## Crystals of space group P-6m2: volume per atom and formation energy

Calculations with GPAW at the PBEsol level have now been completed for 11 crystals of space group P-6m2, and the table gives their volume per atom and formation energy. The column of mean atomic masses follows from each formula and needs no calculation.

| crystal | volume per atom (Å³) | formation energy (eV/atom) | mean atomic mass (u) |
|---|---|---|---|
| Ca2Y2Bi2C | 29.26 | -0.358 | 98 |
| Mn3Fe3Pb2 | 14.05 | 0.341 | 93 |
| In4Ag | 23.26 | 0.016 | 113 |
| Ba3Te2Se | 39.74 | -1.804 | 124 |
| AlCu2Sn | 16.60 | -0.053 | 68 |
| YNbSN2 | 14.47 | -1.496 | 48 |
| Al4Ag | 16.37 | -0.004 | 43 |
| MgNi4Ge | 11.73 | -0.175 | 55 |
| Zr3Hf2Ga | 21.24 | -0.116 | 117 |
| NbW4MoC6 | 10.42 | -0.240 | 83 |
| In2SbAs | 25.10 | 0.007 | 107 |

Looking across the table, volume per atom and mean atomic mass tend to rise together, although the trend is not strict. The trend does not hold for Al4Ag and NbW4MoC6. Although Al4Ag has the larger volume per atom (16.37 Å³ against 10.42 Å³), its mean atomic mass is lower: 43 u against 83 u. The largest volume per atom in the table belongs to Ba3Te2Se, at 39.74 Å³, and the smallest to NbW4MoC6, at 10.42 Å³.